### Density of states near the Fermi level and formation energy of crystals that contain gallium

Here are 11 crystals that contain gallium with their density of states near the Fermi level and formation energy. Every value comes from an r2SCAN calculation in VASP 6.6.1.

| crystal | structure | DOS within 0.2 eV of the Fermi level (states/eV per atom) | formation energy (eV/atom) |
|---|---|---|---|
| NdGaO3 | cubic perovskite | 1.51 | -2.75 |
| ScGaGeO | R-3m | 0.12 | -1.41 |
| LiGa2Pt | Heusler | 0.22 | -0.66 |
| Sr4Ga2PN | Amm2 | 0.42 | -0.60 |
| YGa3Te4 | I422 | 0.33 | -0.50 |
| V3Ga | Pm-3n | 1.72 | -0.22 |
| Ga3SbAs4 | P3m1 | 0.27 | -0.19 |
| TiGa5Cu2 | I4/mmm | 0.26 | -0.18 |
| Ga2AsN | R3m | 0.11 | -0.18 |
| GaIn3Ag3Sb | Pm | 0.33 | 0.06 |
| Ga3Ge2 | P4/mbm | 0.45 | 0.31 |

V3Ga has the highest density of states near the Fermi level in the table, 1.72 states/eV per atom, while Ga2AsN has the lowest, 0.11 states/eV per atom. In this table, density of states near the Fermi level and formation energy show no clear relation.